Below are the minimum optical phonon frequency, maximum zone-centre phonon frequency without LO shift and lattice parameter a for 7 crystals of space group I4/mcm that contain oxygen, calculated with MACE-MPA-0+D3(BJ) as implemented in MACE 0.3.16.

```json
[
  {"crystal": "LuYO3", "min. optical phonon at Γ (cm⁻¹)": -278, "max. phonon at Γ, no LO shift (cm⁻¹)": 836.74, "a (Å)": 5.771},
  {"crystal": "ScInO3", "min. optical phonon at Γ (cm⁻¹)": -329, "max. phonon at Γ, no LO shift (cm⁻¹)": 946.16, "a (Å)": 5.757},
  {"crystal": "CaZrO3", "min. optical phonon at Γ (cm⁻¹)": -175, "max. phonon at Γ, no LO shift (cm⁻¹)": 809.82, "a (Å)": 5.692},
  {"crystal": "LaScO3", "min. optical phonon at Γ (cm⁻¹)": -162, "max. phonon at Γ, no LO shift (cm⁻¹)": 729.15, "a (Å)": 5.680},
  {"crystal": "SrTiO3", "min. optical phonon at Γ (cm⁻¹)": -70, "max. phonon at Γ, no LO shift (cm⁻¹)": 824.70, "a (Å)": 5.526},
  {"crystal": "ScGaO3", "min. optical phonon at Γ (cm⁻¹)": -323, "max. phonon at Γ, no LO shift (cm⁻¹)": 858.73, "a (Å)": 5.332},
  {"crystal": "ScAlO3", "min. optical phonon at Γ (cm⁻¹)": -295, "max. phonon at Γ, no LO shift (cm⁻¹)": 907.06, "a (Å)": 5.116}
]
```

On the whole, a higher maximum zone-centre phonon frequency without LO shift goes along with a lower minimum optical phonon frequency in this set. This does not hold for SrTiO3 and CaZrO3: the maximum zone-centre phonon frequency without LO shift of SrTiO3 is higher (824.70 cm⁻¹ compared with 809.82 cm⁻¹), but its minimum optical phonon frequency is higher, -70 cm⁻¹ against -175 cm⁻¹. ScInO3 has the highest maximum zone-centre phonon frequency without LO shift in the table at 946.16 cm⁻¹, while LaScO3 has the lowest at 729.15 cm⁻¹.

As for the phonon table, the negative frequencies are imaginary ones written with a minus sign. Their presence means this form of the structure is not stable.